Minimum direct gaps of crystals of space group Pm

Calculated minimum direct gaps for 15 crystals of space group Pm (G0W0@PBEsol, VASP). Geometries: taken from a prior relaxation with PBEsol. Mean atomic masses were taken from the formulae and are not outputs of the runs.

\begin{tabular}{lrr}
\hline
crystal & minimum direct gap (eV) & mean atomic mass (u) \\
\hline
CdSiH2O4 & 4.6 & 25.8 \\
ScAl2GaN4 & 4.5 & 28.1 \\
Na2TeH2O & 3.4 & 31.9 \\
NbVO5 & 2.8 & 32.0 \\
YSc2AlN4 & 3.0 & 32.7 \\
Al4SeS3 & 2.9 & 35.4 \\
HgSiH2O4 & 2.5 & 36.8 \\
Al2AsP & 2.0 & 40.0 \\
Al4As3P & 2.3 & 45.5 \\
AlGaIn2N4 & 1.4 & 47.8 \\
ZrHfGeSnO8 & 3.8 & 49.1 \\
Al4SbAs2P & 1.6 & 51.3 \\
Ga4SeS3 & 2.8 & 56.8 \\
Ga4As3P & 1.4 & 66.8 \\
Al2GaInSe6 & 1.8 & 71.2 \\
\hline
\end{tabular}

Mean minimum direct gap: 1.8 eV for the 4 crystals that contain phosphorus, 3.0 eV for the rest. Where the mean atomic mass is higher, the minimum direct gap tends to be smaller. ZrHfGeSnO8 goes against this: its mean atomic mass is higher than that of NbVO5 (49.1 u against 32.0 u), yet its minimum direct gap of 3.8 eV is larger than the 2.8 eV of NbVO5.